**Iodine-doped crystals: substitution energy, maximum gap near the Fermi level and distance to the site's neighbours**

The table below lists the substitution energy, maximum gap near the Fermi level and distance to the site's neighbours of 10 iodine-doped crystals, all calculated with PBE+D3(BJ) in VASP 6.6.1.

```
crystal       crystal structure                                                               defect  substitution energy (eV)  max. gap near the Fermi level (eV)  mean distance to neighbours (Å)
MoSe2                  P6_3/mmc                                            I-doped, cell of 24 atoms                      1.34                                 0.5                           2.7532
MoSeS                    P6_3mc  I-doped, +1.5% biaxial strain in the (0001) plane, cell of 24 atoms                      1.74                                 0.4                           2.7606
WSe2                   P6_3/mmc                                            I-doped, cell of 24 atoms                      1.70                                 0.6                           2.7633
WMoTeSe3                   P3m1                                            I-doped, cell of 36 atoms                      0.75                                 0.3                           2.7754
GaInSe2                     R3m    I-doped, +2% biaxial strain in the (0001) plane, cell of 28 atoms                      0.93                                 0.2                           2.8635
HfS2                  CdI2 type    I-doped, −3% biaxial strain in the (0001) plane, cell of 27 atoms                      0.89                                 0.6                           2.8857
ZrHf3Se3S5                   Pm                                            I-doped, cell of 24 atoms                      0.71                                 0.4                           2.9300
SbBr3                      C2/m                                            I-doped, cell of 32 atoms                      0.24                                 2.2                           3.0004
Sb2Se3                     Pnma                                            I-doped, cell of 40 atoms                      0.31                                 0.8                           3.0541
Sb2As2Te3Se3                R3m                                            I-doped, cell of 30 atoms                      0.34                                 0.3                           3.1162
```

On the whole, the substitution energy is lower where the distance to the site's neighbours is larger. An exception is found in I-doped Sb2As2Te3Se3 and I-doped SbBr3, where the crystal with the larger distance to the site's neighbours, I-doped Sb2As2Te3Se3 (3.1162 Å against 3.0004 Å), has the higher substitution energy, 0.34 eV against 0.24 eV.

The defects considered here are neutral, and their energies refer to atoms exchanged with the pure elements.